**Table of ionisation energy, band gap and electron affinity for films that contain sulfur**

The ionisation energy, band gap and electron affinity listed here for 7 films that contain sulfur are calculated values (PBEsol+D3(BJ), VASP 6.6.1). Structures were relaxed beforehand with PBE.

```
crystal            crystal structure    film  ionisation energy (eV)  band gap (eV)  electron affinity (eV)
Al2CS(11-20)                     R3m   6.9 Å                     4.9            1.1                    3.81
Zn2SeS(10-10)                 P6_3mc  10.3 Å                     5.6            1.5                    4.09
Mg6Te2SeS3(10-10)               P31m  19.2 Å                     5.9            2.2                    3.65
CdZnS2(11-20)                    R3m   6.0 Å                     6.0            2.0                    4.04
Cd2SeS(11-20)                   P3m1   8.6 Å                     6.0            1.6                    4.36
ZnS(10-10)                  wurtzite   6.7 Å                     6.0            2.3                    3.75
Ga2SeS2(100)                    Imm2   7.5 Å                     6.2            2.2                    3.98
```

On the whole, the band gap is larger for crystals whose ionisation energy is higher. The tendency fails for Cd2SeS(11-20) compared with Mg6Te2SeS3(10-10). Its ionisation energy is higher (6.0 eV against 5.9 eV), but its band gap is smaller (1.6 eV against 2.2 eV). Of all entries, Ga2SeS2(100) reaches the highest ionisation energy, 6.2 eV, while Al2CS(11-20) has the lowest ionisation energy, 4.9 eV.